We look at the ionisation energy and electron affinity of 14 sheets that contain cadmium. The numbers are calculated, not measured. The method is HSE06@PBE, and the program is GPAW 26.7.0. Structure relaxation was done separately, with PBE.

```
crystal     ionisation energy (eV)  electron affinity (eV)
CaCdCl4                        9.0                   3.652
CdCl2                          9.0                   3.826
MgCdCl4                        9.0                   3.438
MgZnCd2Cl8                     9.0                   3.513
ZnCd2Cl6                       8.9                   3.603
CdBr2                          8.1                   3.797
CdHgBr4                        7.9                   4.608
MgCdHg2Br8                     7.8                   4.615
CdSn2PbCl8                     7.5                   3.838
CdSnCl4                        7.5                   3.518
CdI2                           7.0                   3.647
CdH2O2                         5.9                   1.978
CdSnO2                         5.3                   3.179
AlInCdTe4                      4.9                   4.042
```

- There is no clear tendency linking the ionisation energy to the electron affinity here.
- Consider the 3 crystals that contain bromine. Their electron affinity averages 4.340 eV. For all other crystals, the average is 3.476 eV.
- Of all crystals in the table, MgCdHg2Br8 has the largest electron affinity, at 4.615 eV. The smallest electron affinity belongs to CdH2O2, at 1.978 eV.